**Crystals of space group P4/mmm: mean nearest-neighbour distance and Young's modulus from calculations**

Each row is one of 8 crystals of space group P4/mmm, and the columns give the mean nearest-neighbour distance and Young's modulus. The numbers are calculated, using SevenNet-l3i5 as implemented in SevenNet 0.13.0.

| crystal | mean nearest-neighbour distance (Å) | Young's modulus (GPa) |
|---|---|---|
| Sr5AlIn4 | 3.49 | 30 |
| RbLaSn2S6 | 2.73 | 60 |
| RbLaHf2S6 | 2.67 | 91 |
| BaMnCu2 | 2.67 | 69 |
| Cu7Ir | 2.57 | 119 |
| YHF2 | 2.16 | 64 |
| Sr2TiNbO6 | 2.15 | 209 |
| SrCaRu2O6 | 2.13 | 138 |

In general, a higher Young's modulus comes with a smaller mean nearest-neighbour distance in this table, with some exceptions. RbLaHf2S6 and YHF2 go against the trend. RbLaHf2S6 has the higher Young's modulus of the two (91 GPa versus 64 GPa), but its mean nearest-neighbour distance of 2.67 Å is larger than the 2.16 Å we get for YHF2. The mean nearest-neighbour distance spans from 2.13 Å for SrCaRu2O6 up to 3.49 Å for Sr5AlIn4.